# Crystals of four elements, calculated density, maximum zone-centre phonon frequency without LO shift and Young's modulus

Below are density, maximum zone-centre phonon frequency without LO shift and Young's modulus of 8 crystals of four elements. All values were calculated in MACE with MACE-MPA-0.

```
crystal,density (g/cm³),"max. phonon at Γ, no LO shift (cm⁻¹)",Young's modulus (GPa)
LaCeCu2Sn2 (P-3m1),7.301,170.8,85.18
TaAlCo5Ru (Pmm2),10.226,312.4,202.88
CoNiMoSi6 (Imm2),5.143,361.1,184.89
ZrHfTaN3 (P-3m1),11.786,502.3,274.88
InAgGe2O6 (R-3),5.413,555.5,60.32
Ba3ZrNb2O9 (P-3m1),6.283,563.3,186.74
MgSc2GeO6 (P2_1/c),4.543,662.2,219.80
Mg4ZrSnO8 (F-43m),4.387,716.1,156.66
```

- ZrHfTaN3 has the highest density (11.786 g/cm³), Mg4ZrSnO8 the lowest density (4.387 g/cm³).
- In most cases a crystal with a higher maximum zone-centre phonon frequency without LO shift has a lower density.
- Compared with LaCeCu2Sn2, ZrHfTaN3 has the higher maximum zone-centre phonon frequency without LO shift (502.3 cm⁻¹ against 170.8 cm⁻¹), yet its density of 11.786 g/cm³ is higher than the 7.301 g/cm³ of LaCeCu2Sn2.
- Ba3ZrNb2O9 and CoNiMoSi6 also depart from the tendency: the maximum zone-centre phonon frequency without LO shift of Ba3ZrNb2O9 is higher (563.3 cm⁻¹ against 361.1 cm⁻¹), but its density is higher (6.283 g/cm³ against 5.143 g/cm³).